**Data on minimum direct gap, density and volume per atom for crystals that contain barium**

The table lists the minimum direct gap, density and volume per atom of 9 crystals that contain barium, calculated with PBEsol in VASP.

```json
[
  {"crystal": "BaIF (half-Heusler)", "minimum direct gap (eV)": 4.788, "density (g/cm³)": 4.42, "volume per atom (Å³)": 35.45},
  {"crystal": "Ba2CdS3 (Pnma)", "minimum direct gap (eV)": 2.119, "density (g/cm³)": 4.93, "volume per atom (Å³)": 27.10},
  {"crystal": "Ba4NaSb3O (I4/mcm)", "minimum direct gap (eV)": 0.912, "density (g/cm³)": 5.14, "volume per atom (Å³)": 34.20},
  {"crystal": "BaZrO3 (P6_3/mmc)", "minimum direct gap (eV)": 3.071, "density (g/cm³)": 6.01, "volume per atom (Å³)": 15.29},
  {"crystal": "Ba3Ti2SnO9 (P4/mmm)", "minimum direct gap (eV)": 1.959, "density (g/cm³)": 6.49, "volume per atom (Å³)": 13.15},
  {"crystal": "Ba3NiO4 (I4/mmm)", "minimum direct gap (eV)": 1.480, "density (g/cm³)": 6.63, "volume per atom (Å³)": 16.75},
  {"crystal": "BaAgSeF (P4/nmm)", "minimum direct gap (eV)": 1.279, "density (g/cm³)": 6.64, "volume per atom (Å³)": 21.45},
  {"crystal": "Ba2ZnMoO6 (Fm-3m)", "minimum direct gap (eV)": 2.382, "density (g/cm³)": 6.67, "volume per atom (Å³)": 13.25},
  {"crystal": "BaZr2PbO6 (P4/mmm)", "minimum direct gap (eV)": 3.430, "density (g/cm³)": 7.17, "volume per atom (Å³)": 14.43}
]
```

Crystals with a higher density tend to have a smaller volume per atom. Compared with BaZrO3, BaAgSeF has a higher density, 6.64 g/cm³ against 6.01 g/cm³, and nevertheless a larger volume per atom, 21.45 Å³ against 15.29 Å³. BaAgSeF is the denser of the two despite its larger volume per atom, because its mean atomic mass is higher: 85.79 u against 55.31 u for BaZrO3. Another counterexample involves BaZr2PbO6 and Ba3Ti2SnO9. Although BaZr2PbO6 has the higher density of the two (7.17 g/cm³ against 6.49 g/cm³), its volume per atom of 14.43 Å³ is larger than the value of 13.15 Å³ for Ba3Ti2SnO9. Density is mean atomic mass divided by volume per atom. For BaZr2PbO6, the mean atomic mass of 62.30 u, against 51.36 u for Ba3Ti2SnO9, more than offsets its larger volume per atom, making it the denser crystal. Averaged over the 6 crystals that contain oxygen, the density is 6.35 g/cm³. The remaining crystals average 5.33 g/cm³.